For 6 crystals of space group Amm2 I calculated the effective hole mass, volume per atom and effective electron mass with optB88-vdW, using SIESTA, and collected the results in the table below.

```
crystal	hole mass (mₑ)	volume per atom (Å³)	electron mass (mₑ)
Mg2Zn2SeS3	0.507	22.90	0.19
BaSrZn2S2O2	0.655	18.97	0.24
Al4AsP3	0.306	21.92	0.32
GeSnO3	2.250	14.06	0.39
CrWO6	1.554	13.79	0.63
CrMoO6	1.523	14.23	0.85
```

As a rough rule, crystals with a larger effective hole mass here tend to have a smaller volume per atom, though not in every case. Mg2Zn2SeS3 and Al4AsP3 go against the trend. The effective hole mass is larger for Mg2Zn2SeS3 (0.507 mₑ versus 0.306 mₑ), but the volume per atom of Mg2Zn2SeS3 (22.90 Å³) is larger than that of Al4AsP3 (21.92 Å³). The volume per atom ranges from 13.79 Å³ for CrWO6 up to 22.90 Å³ for Mg2Zn2SeS3.